## Table of ionisation energy, minimum direct gap and electron affinity for films that contain gallium

This entry gives the calculated ionisation energy, minimum direct gap and electron affinity for 10 films that contain gallium, obtained with optB88-vdW in CP2K 2026.2. Before these calculations, a relaxation with r2SCAN fixed the crystal structures.

| crystal | crystal structure | film | ionisation energy (eV) | minimum direct gap (eV) | electron affinity (eV) |
|---|---|---|---|---|---|
| Al2GaAsP2(11-20) | P3m1 | 3.9 Å | 5.986 | 2.26 | 3.844 |
| AlGa2SbAs2(100) | I-4m2 | 8.2 Å | 4.902 | 0.80 | 4.102 |
| Ga4InP5(010) | Cm | 7.8 Å | 5.552 | 1.52 | 4.244 |
| GaInAs2(11-20) | R3m | 6.2 Å | 5.127 | 0.72 | 4.721 |
| Al4GaAs5(010) | Cm | 4.0 Å | 5.791 | 2.15 | 3.805 |
| AlGa3As2P2(010) | Cm | 5.9 Å | 5.521 | 0.57 | 5.053 |
| GaCuO2(11-20) | R-3m | 7.4 Å | 4.896 | 0.52 | 4.372 |
| GaIn4Sb5(100) | I-4m2 | 9.3 Å | 4.698 | 0.49 | 4.206 |
| Ga5AsP3N(100) | Imm2 | 7.5 Å | 5.147 | 0.45 | 4.694 |
| GaIn5N6(10-10) | P31m | 10.4 Å | 5.512 | 0.43 | 5.133 |

A larger minimum direct gap generally goes along with a smaller electron affinity in this table, although the trend is not strict. One exception involves GaInAs2(11-20) and GaIn4Sb5(100). The minimum direct gap of GaInAs2(11-20) (0.72 eV) exceeds that of GaIn4Sb5(100) (0.49 eV), while its electron affinity (4.721 eV) is larger than that of GaIn4Sb5(100) (4.206 eV). Likewise, AlGa3As2P2(010) has a larger minimum direct gap than Ga5AsP3N(100) (0.57 eV against 0.45 eV) and still a larger electron affinity (5.053 eV against 4.694 eV). At 2.26 eV, the minimum direct gap of Al2GaAsP2(11-20) is the largest in the table. The smallest minimum direct gap belongs to GaIn5N6(10-10), with 0.43 eV. Averaged over the 4 crystals that contain aluminium, the minimum direct gap is 1.44 eV. The remaining crystals average 0.69 eV.